Here we give the maximum zone-centre phonon frequency without LO shift and mean nearest-neighbour distance for 12 crystals that contain gold. These are calculated values, obtained with PBEsol in VASP.

| crystal | structure | max. phonon at Γ, no LO shift (cm⁻¹) | mean nearest-neighbour distance (Å) |
|---|---|---|---|
| Au2HgSiTe3S | Cm | 479.13 | 2.4512 |
| NiAuSi4 | P4/mmm | 349.97 | 2.3992 |
| CuAuTe | Cmcm | 254.25 | 2.5633 |
| InAu4Bi | R3 | 184.80 | 2.8595 |
| HfAu2 | I4/mmm | 148.60 | 2.8702 |
| FeAu3 | Cu3Au type | 166.46 | 2.8271 |
| Cu2AuSb | F-43m | 109.25 | 2.7675 |
| ZnAu2SnSe3S | Cm | 300.07 | 2.4250 |
| Au3Sn | I4/mmm | 127.44 | 2.9541 |
| TiAlAu | P6_3/mmc | 331.55 | 2.6431 |
| AuIrTe2 | R-3m | 223.51 | 2.5909 |
| Co3Au | Cu3Au type | 238.29 | 2.5751 |

Au3Sn has the largest mean nearest-neighbour distance in the set, at 2.9541 Å, while the smallest mean nearest-neighbour distance belongs to NiAuSi4, at 2.3992 Å. Sorting the table by maximum zone-centre phonon frequency without LO shift shows the mean nearest-neighbour distance mostly decreasing as the maximum zone-centre phonon frequency without LO shift increases. The trend has exceptions. InAu4Bi has a higher maximum zone-centre phonon frequency without LO shift than Cu2AuSb (184.80 cm⁻¹ against 109.25 cm⁻¹), yet its mean nearest-neighbour distance, 2.8595 Å, is larger than that of Cu2AuSb, 2.7675 Å.